# Crystals of three elements: mean nearest-neighbour distance and density

For 8 crystals of three elements, we collect here the mean nearest-neighbour distance and density as obtained from PBEsol calculations carried out in VASP.

\begin{tabular}{lrr}
\hline
crystal & mean nearest-neighbour distance (Å) & density (g/cm³) \\
\hline
Ge3Sn3N8 (R3) & 1.91 & 6.184 \\
Mg2Sn3O8 (C2/m) & 2.04 & 5.439 \\
Fe3NiAs2 (Pmn2\_1) & 2.28 & 8.748 \\
HfTaIr6 (P4/mmm) & 2.74 & 21.132 \\
Y2MgGe2 (P4/mbm) & 2.74 & 5.311 \\
LaPd2Sb2 (P4/nmm) & 2.78 & 8.877 \\
LaIr3Pb2 (P6/mmm) & 2.82 & 15.012 \\
Cs3Sb2Br9 (P-3m1) & 2.98 & 4.396 \\
\hline
\end{tabular}

The density does not follow the mean nearest-neighbour distance in any recognizable way across these crystals. Although the mean nearest-neighbour distance of HfTaIr6 (2.74 Å) is close to that of LaPd2Sb2 (2.78 Å), the density is quite different: 21.132 g/cm³ for HfTaIr6 against 8.877 g/cm³ for LaPd2Sb2.